# Longitudinal speed of sound and transverse speed of sound for a set of crystals that contain tungsten

Below, 10 crystals that contain tungsten are listed together with their longitudinal speed of sound and transverse speed of sound. All values were computed in the unnamed code with r2SCAN.

```
crystal	structure	longitudinal speed of sound (km/s)	transverse speed of sound (km/s)
BaWO4	I4_1/a	3.94	2.0
TiAlRuW	F-43m	5.33	2.4
WSi2	P6_422	6.78	4.1
WO3	Cmcm	6.04	3.2
IrWGe2	Heusler	4.56	2.0
BaCaW2O8	I-4	4.18	2.1
Nb5WMo4	P4/mmm	5.70	2.8
WPb2	P6_422	3.19	1.6
WN2	P-6m2	7.53	4.4
NbW4Mo	C2/m	5.47	3.0
```

A higher transverse speed of sound is, for most entries, accompanied by a higher longitudinal speed of sound. Compared with IrWGe2, BaCaW2O8 combines a higher transverse speed of sound (2.1 km/s versus 2.0 km/s) with a lower longitudinal speed of sound (4.18 km/s versus 4.56 km/s), contrary to the tendency stated above. With 7.53 km/s, WN2 has the highest longitudinal speed of sound of all entries, whereas the longitudinal speed of sound of WPb2, 3.19 km/s, is the lowest.